## Change in volume per atom and substitution energy of point defects in crystals that contain copper

The table lists the change in volume per atom and substitution energy of 8 point defects in crystals that contain copper, calculated with r2SCAN in the unnamed plane-wave code.

| crystal | crystal structure | defect | change in volume (%) | substitution energy (eV) |
|---|---|---|---|---|
| CuRh2Se4 | spinel | I-doped, cell of 28 atoms | 2.003 | 0.42 |
| BaCu2O2 | I4_1/amd | Ni-doped, cell of 30 atoms | −0.124 | 0.42 |
| ZnCuAgSnSe4 | I-4 | Hf-doped, cell of 32 atoms | −0.283 | −2.36 |
| Cu3Pt | Cu3Au type | Fe-doped, cell of 32 atoms | −0.603 | 1.32 |
| GaCuHg2Se4 | I-4 | Ni-doped, cell of 40 atoms | −0.870 | 1.55 |
| CuAgHgSiSe4 | I-4 | Au-doped, cell of 32 atoms | −0.908 | 0.80 |
| Cu2GeO4 | I4_1/amd | Fe-doped, cell of 28 atoms | −1.860 | −1.18 |
| InCuO2 | R-3m | Ga-doped, cell of 28 atoms | −3.129 | −0.44 |

Knowing the substitution energy of a crystal in this table says little about its change in volume per atom. Each defect is neutral, and its energy assumes that atoms are exchanged with the pure elements.